For this exercise we took 9 films that contain tungsten and calculated their mean nearest-neighbour distance and surface energy with MACE-MPA-0, using MACE. The results are in the table.

| crystal | crystal structure | film | mean nearest-neighbour distance (Å) | surface energy (J/m²) |
|---|---|---|---|---|
| Hf3WO8(010) | Cmmm | 3.5 Å | 2.0349 | 1.323 |
| TiWSi4(110) | F222 | 8.0 Å | 2.4902 | 2.389 |
| WMo(100) | Cmmm | 6.3 Å | 2.6570 | 3.646 |
| Ta2WSi6(001) | C222 | 13.1 Å | 2.5778 | 2.054 |
| WMoSi3Ge(110) | P4mm | 9.1 Å | 2.5557 | 1.789 |
| NbWSi4(010) | P2_1/m | 6.9 Å | 2.5667 | 1.838 |
| Ir3W(10-10) | P6_3/mmc | 9.5 Å | 2.6612 | 2.937 |
| WP2(010) | Cmc2_1 | 5.5 Å | 2.3014 | 1.120 |
| WMo3(100) | C2/m | 13.3 Å | 2.7000 | 2.908 |

Next we compared the surface energy with the mean nearest-neighbour distance. Crystals with a higher surface energy mostly had a larger mean nearest-neighbour distance as well, though not in every case. The trend breaks for TiWSi4(110) and NbWSi4(010). Although the surface energy of TiWSi4(110) is higher (2.389 J/m², compared with 1.838 J/m² for NbWSi4(010)), the mean nearest-neighbour distance of TiWSi4(110) is smaller (2.4902 Å, compared with 2.5667 Å). A second case that broke the pattern involved WMo(100) and WMo3(100). For WMo(100) we obtained a surface energy of 3.646 J/m² and a mean nearest-neighbour distance of 2.6570 Å, and for WMo3(100) a surface energy of 2.908 J/m² and a mean nearest-neighbour distance of 2.7000 Å. So WMo(100) had the higher surface energy, but its mean nearest-neighbour distance was smaller. The surface energy was highest for WMo(100) at 3.646 J/m² and lowest for WP2(010) at 1.120 J/m².